Computed maximum zone-centre phonon frequency without LO shift, volume per atom, density and minimum optical phonon frequency for a set of crystals of space group P3_221

The table lists the maximum zone-centre phonon frequency without LO shift, volume per atom, density and minimum optical phonon frequency of 6 crystals of space group P3_221, calculated with PET-OMAD-S in UPET 0.3.1.

| crystal | max. phonon at Γ, no LO shift (cm⁻¹) | volume per atom (Å³) | density (g/cm³) | min. optical phonon at Γ (cm⁻¹) |
|---|---|---|---|---|
| Te | 133.06 | 31.837 | 6.7 | 81.1 |
| HgTe | 168.71 | 29.868 | 9.1 | 17.5 |
| Se | 198.18 | 23.958 | 5.5 | 113.9 |
| S | 449.96 | 23.468 | 2.3 | 122.9 |
| SiS2 | 536.77 | 20.974 | 2.4 | 63.9 |
| TiO2 | 966.92 | 19.599 | 2.3 | 31.9 |

Of the crystals listed, Te has the largest volume per atom (31.837 Å³) and TiO2 the smallest (19.599 Å³). Sorted by volume per atom, the crystals fall in exactly the reverse order to that obtained when sorted by maximum zone-centre phonon frequency without LO shift.